**Density, mean nearest-neighbour distance and formation energy of crystals that contain strontium**

Values of density, mean nearest-neighbour distance and formation energy were computed with PBEsol in VASP for 13 crystals that contain strontium. They are listed below. Whether all of these crystals can actually be made is not shown by such calculations. Several exist only on paper.

| crystal | structure | density (g/cm³) | mean nearest-neighbour distance (Å) | formation energy (eV/atom) |
|---|---|---|---|---|
| Sr3Ca | Cu3Au type | 2.6 | 4.11 | 0.01 |
| RbSrBi | Imm2 | 5.0 | 3.48 | −0.47 |
| BaSr2Ca3Hg4 | Pm | 6.2 | 3.26 | −0.48 |
| SrTiN2 | P-6m2 | 4.4 | 2.26 | −0.50 |
| Sr4InAuN2 | Amm2 | 5.9 | 2.63 | −0.60 |
| BaSrHf2Pd4Bi4 | R3m | 9.9 | 2.77 | −0.64 |
| Ba2Sr2BiSb | Imm2 | 5.4 | 3.46 | −0.82 |
| SrCaMn2O6 | P4/mmm | 5.2 | 2.03 | −2.34 |
| SrCaTiMnO6 | Pmmm | 4.9 | 2.04 | −2.82 |
| Sr2HfSnO6 | I4/m | 7.1 | 2.16 | −2.94 |
| SrNbO3 | R-3c | 5.9 | 2.14 | −2.98 |
| Sr2TaAlO6 | P4/mmm | 6.6 | 2.08 | −3.15 |
| Sr2ScNbO6 | Fm-3m | 5.2 | 2.16 | −3.23 |

Of all crystals in the table, Sr3Ca has the highest formation energy, at 0.01 eV/atom. Sr2ScNbO6 has the lowest, at −3.23 eV/atom. Crystals with a higher formation energy mostly also have a larger mean nearest-neighbour distance. The trend is broken by SrCaMn2O6 and Sr2ScNbO6. With −2.34 eV/atom, SrCaMn2O6 has a higher formation energy than Sr2ScNbO6 with −3.23 eV/atom, but the mean nearest-neighbour distance of SrCaMn2O6 (2.03 Å) is smaller than that of Sr2ScNbO6 (2.16 Å).